### Table of density and maximum zone-centre phonon frequency without LO shift for crystals of four elements

Calculations with PBEsol in VASP 6.6.1 were carried out for 10 crystals of four elements, and the resulting density and maximum zone-centre phonon frequency without LO shift are collected in the table.

```
crystal     structure  density (g/cm³)  max. phonon at Γ, no LO shift (cm⁻¹)
Zn2Ni2SbAs       P4mm              8.4                                   233
CaMgFeH6        F-43m              2.9                                  1807
KAs4IO6        P6/mmm              4.2                                   768
Mg2TaAlO6       Fm-3m              5.4                                   964
Al2GaBAs4        Pmm2              4.4                                   572
Zn2Cd2TeS3       P3m1              5.0                                   322
GaSbAsP          Pmm2              4.8                                   315
Sr2ScTaO6        Amm2              6.2                                   800
YSc2GaN4         C2/m              5.4                                   628
CsNa2CuTe2       P4mm              3.9                                   218
```

In terms of density, Zn2Ni2SbAs comes out on top with 8.4 g/cm³, and CaMgFeH6 at the bottom with 2.9 g/cm³. Within this table, maximum zone-centre phonon frequency without LO shift cannot be predicted from density in any evident way.

Calculations of this kind do not show whether all of these crystals can actually be made, and some of them exist only on paper.